For each of 9 films that contain carbon, the following table gives the mean nearest-neighbour distance and surface energy as calculated with PET-OMAD-S in UPET 0.3.1.

```json
[
  {"crystal": "Si2CN4(100)", "crystal structure": "Aea2", "film": "13.8 Å", "mean nearest-neighbour distance (Å)": 1.4866, "surface energy (J/m²)": 1.3},
  {"crystal": "SiGe2C(11-20)", "crystal structure": "R3m", "film": "8.8 Å", "mean nearest-neighbour distance (Å)": 2.0208, "surface energy (J/m²)": 0.9},
  {"crystal": "Ga2CS(11-20)", "crystal structure": "R3m", "film": "7.0 Å", "mean nearest-neighbour distance (Å)": 2.0187, "surface energy (J/m²)": 1.0},
  {"crystal": "V2C(010)", "crystal structure": "Pbcn", "film": "8.6 Å", "mean nearest-neighbour distance (Å)": 1.9603, "surface energy (J/m²)": 3.5},
  {"crystal": "Nb2CN(010)", "crystal structure": "Pmmn", "film": "6.6 Å", "mean nearest-neighbour distance (Å)": 2.1428, "surface energy (J/m²)": 1.3},
  {"crystal": "HfVWC3(11-20)", "crystal structure": "P3m1", "film": "7.8 Å", "mean nearest-neighbour distance (Å)": 2.0577, "surface energy (J/m²)": 3.1},
  {"crystal": "CdCN2(11-20)", "crystal structure": "R-3m", "film": "15.9 Å", "mean nearest-neighbour distance (Å)": 1.4988, "surface energy (J/m²)": 0.5},
  {"crystal": "Hf3CN2(10-10)", "crystal structure": "P-3m1", "film": "11.2 Å", "mean nearest-neighbour distance (Å)": 2.1569, "surface energy (J/m²)": 3.0},
  {"crystal": "Ti2CN(10-10)", "crystal structure": "R-3m", "film": "5.2 Å", "mean nearest-neighbour distance (Å)": 1.9481, "surface energy (J/m²)": 3.9}
]
```

Of all entries, Si2CN4(100) has the smallest mean nearest-neighbour distance at 1.4866 Å, whereas Hf3CN2(10-10) reaches 2.1569 Å, the largest mean nearest-neighbour distance listed. Here the mean nearest-neighbour distance and the surface energy appear to be largely unrelated.